Calculated defect formation energy, density of states near the Fermi level and maximum shift of a host atom of point defects in crystals that contain tellurium

The table lists the defect formation energy, density of states near the Fermi level and maximum shift of a host atom of 8 point defects in crystals that contain tellurium, all calculated with PBEsol in VASP.

```
crystal     crystal structure                                                defect  defect formation energy (eV)  DOS within 0.4 eV of the Fermi level (states/eV per atom)  max. shift of a host atom (Å)
SnTe2                   Fd-3m                          Te vacancy, cell of 23 atoms                           0.4                                                        0.6                          0.299
PdPtTe2                 P-3m1                   Te-on-Pt antisite, cell of 36 atoms                           1.9                                                        0.5                          0.219
PdPtTe4                  P2/m  Te vacancy (next to 2 Pd and 1 Pt), cell of 23 atoms                           1.7                                                        0.5                          0.132
PdTe2               CdI2 type                      O interstitial, cell of 28 atoms                           0.1                                                        0.4                          0.392
Re3MoTe4S4                R3m            S vacancy (next to 3 Re), cell of 23 atoms                           4.0                                                        0.4                          0.041
PtBiTe                  P2_13                   Te-on-Pt antisite, cell of 24 atoms                           2.2                                                        0.4                          0.267
InTe                rock salt                      O interstitial, cell of 33 atoms                          −0.7                                                        0.4                          0.576
Y2Pt2SiTe                 R3m                   Pt-on-Te antisite, cell of 24 atoms                           1.9                                                        0.3                          0.166
```

The maximum shift of a host atom and the defect formation energy tend to move in opposite directions: crystals with a larger maximum shift of a host atom mostly show a lower defect formation energy. With a maximum shift of a host atom of 0.267 Å, the Te-on-Pt antisite in PtBiTe exceeds the Te vacancy in PdPtTe4 (0.132 Å) in this respect, yet the defect formation energy of the Te-on-Pt antisite in PtBiTe, 2.2 eV, is higher than that of the Te vacancy in PdPtTe4, 1.7 eV. Defect energies here refer to neutral defects, with atoms exchanged with the pure elements.